Crystals that contain antimony: minimum direct gap and mean nearest-neighbour distance

This table holds calculated minimum direct gap and mean nearest-neighbour distance for 9 crystals that contain antimony. The method is r2SCAN, and the program is VASP.

| crystal | structure | minimum direct gap (eV) | mean nearest-neighbour distance (Å) |
|---|---|---|---|
| KLi2Sb | Heusler | 2.2 | 3.116 |
| K4ZnSb2 | C222_1 | 1.4 | 3.105 |
| LiZnSb | half-Heusler | 1.2 | 2.748 |
| Rb3Sb | Fm-3m | 1.2 | 3.833 |
| FeSb2S4 | Pnma | 1.0 | 2.365 |
| Ga4SbAs5 | I-4 | 0.7 | 2.500 |
| Zn2SiSnSb4 | I-4 | 0.6 | 2.645 |
| AlGa3SbP3 | Amm2 | 0.4 | 2.401 |
| ZnAlSbS | R3m | 0.2 | 2.423 |

The largest mean nearest-neighbour distance belongs to Rb3Sb (3.833 Å), the smallest to FeSb2S4 (2.365 Å). As mean nearest-neighbour distance rises, minimum direct gap mostly rises too.

Compare Zn2SiSnSb4 with FeSb2S4. With 2.645 Å, Zn2SiSnSb4 has the larger mean nearest-neighbour distance (against 2.365 Å), yet its minimum direct gap of 0.6 eV is smaller than the 1.0 eV of FeSb2S4. For KLi2Sb and K4ZnSb2, mean nearest-neighbour distance is nearly equal (3.116 Å against 3.105 Å), while minimum direct gap differs clearly (2.2 eV against 1.4 eV).